Change in volume per atom and distance to the site's neighbours for a set of manganese-doped crystals

Listed here are 15 manganese-doped crystals together with their change in volume per atom and distance to the site's neighbours, each obtained from a MACE-MPA-0 calculation in MACE.

```
crystal       crystal structure                                                               defect  change in volume (%)  mean distance to neighbours (Å)
Li2ZnSeO                 P4/mmm                                           Mn-doped, cell of 40 atoms                   1.8                           2.0253
Ca3PbO                    Pm-3m                                           Mn-doped, cell of 40 atoms                   1.0                           3.4780
Cu                          fcc                                           Mn-doped, cell of 27 atoms                   0.8                           2.5903
GaCuO2                 P6_3/mmc                                           Mn-doped, cell of 32 atoms                   0.7                           1.9253
MgZnO2                     P3m1   Mn-doped, +3% biaxial strain in the (0001) plane, cell of 36 atoms                   0.7                           2.0915
TiS                     WC type                                           Mn-doped, cell of 36 atoms                   0.4                           2.5299
FeCo                  CsCl type                                           Mn-doped, cell of 32 atoms                   0.1                           2.5007
TiAu2                    I4/mmm                                           Mn-doped, cell of 27 atoms                   0.0                           2.8445
VIr3                 Cu3Au type                                           Mn-doped, cell of 32 atoms                   0.0                           2.7274
MoF3                       R-3c                                           Mn-doped, cell of 32 atoms                   0.0                           2.1406
OsAs2                      Pnnm  Mn-doped, +0.5% biaxial strain in the (010) plane, cell of 24 atoms                   0.0                           2.4458
Fe3Ni4Pd3Pt2               P2/m                                           Mn-doped, cell of 24 atoms                  -0.7                           2.6461
TaC                   rock salt                                           Mn-doped, cell of 32 atoms                  -0.7                           2.2103
WMoN2                      P3m1                                           Mn-doped, cell of 32 atoms                  -0.7                           2.1623
YSc3AlN5                     Cm                                           Mn-doped, cell of 30 atoms                  -1.8                           2.1514
```

In this table, the change in volume per atom and the distance to the site's neighbours show no clear relation to each other. Among the 4 crystals that contain oxygen, the change in volume per atom averages 1.1 %, while the others average -0.2 %.